Density of states near the Fermi level, defect formation energy and maximum shift of a host atom computed for a set of point defects in crystals that contain lithium

Below are the calculated density of states near the Fermi level, defect formation energy and maximum shift of a host atom of 7 point defects in crystals that contain lithium. The calculations used PBE as implemented in GPAW 26.7.0.

```
crystal     crystal structure                                                                        defect  DOS within 0.4 eV of the Fermi level (states/eV per atom)  defect formation energy (eV)  max. shift of a host atom (Å)
LiScSn           half-Heusler                                                  Sc vacancy, cell of 23 atoms                                                      0.398                           0.6                            0.9
Li2ZnSi3                 P3m1                   Li-on-Si antisite (next to 3 Li and 4 Si), cell of 24 atoms                                                      0.229                           0.3                            0.6
Li                        hcp                                             Li interstitial, cell of 49 atoms                                                      0.443                           0.7                            0.5
LiGeB4                   Pmmm                                     B vacancy (site 2 of 2), cell of 23 atoms                                                      0.218                           0.8                            0.3
Li2CdSiGe2                R3m                                           Ge-on-Si antisite, cell of 24 atoms                                                      0.225                          -0.3                            0.1
LiGa3                    R-3m  Ga-on-Li antisite, −1.6% biaxial strain in the (111) plane, cell of 36 atoms                                                      0.343                           0.2                            0.1
LiBe2             cubic Laves                                                  Li vacancy, cell of 47 atoms                                                      0.272                           2.2                            0.0
```

In this table, maximum shift of a host atom and defect formation energy show no clear relation to each other. Of all the entries, the Li vacancy in LiBe2 reaches the highest defect formation energy and the Ge-on-Si antisite in Li2CdSiGe2 the lowest, with 2.2 eV and -0.3 eV respectively.